Below are 7 crystals of space group Imma that contain oxygen with their density, lattice parameter b, mean nearest-neighbour distance and band gap. Each value was computed in VASP at the rev-vdW-DF2 level.

```
crystal  density (g/cm³)  b (Å)  mean nearest-neighbour distance (Å)  band gap (eV)
CuSnO2              5.19  5.457                                 2.02           0.00
CdSnO2              6.29  5.843                                 2.22           0.56
SnPbO2              7.71  5.592                                 2.26           0.61
GeSnO2              5.72  5.271                                 2.12           0.62
SnPb3O4             8.37  5.635                                 2.27           0.87
ZnSnO2              5.20  5.570                                 2.07           1.45
MgSnO2              4.29  5.575                                 2.06           1.80
```

A higher density usually goes with a larger mean nearest-neighbour distance in this table. Not all pairs follow the trend. CuSnO2 has a higher density than MgSnO2 (5.19 g/cm³ vs. 4.29 g/cm³). Its mean nearest-neighbour distance is smaller, though: 2.02 Å vs. 2.06 Å. The mean nearest-neighbour distance is largest for SnPb3O4 and smallest for CuSnO2. The two values are 2.27 Å and 2.02 Å.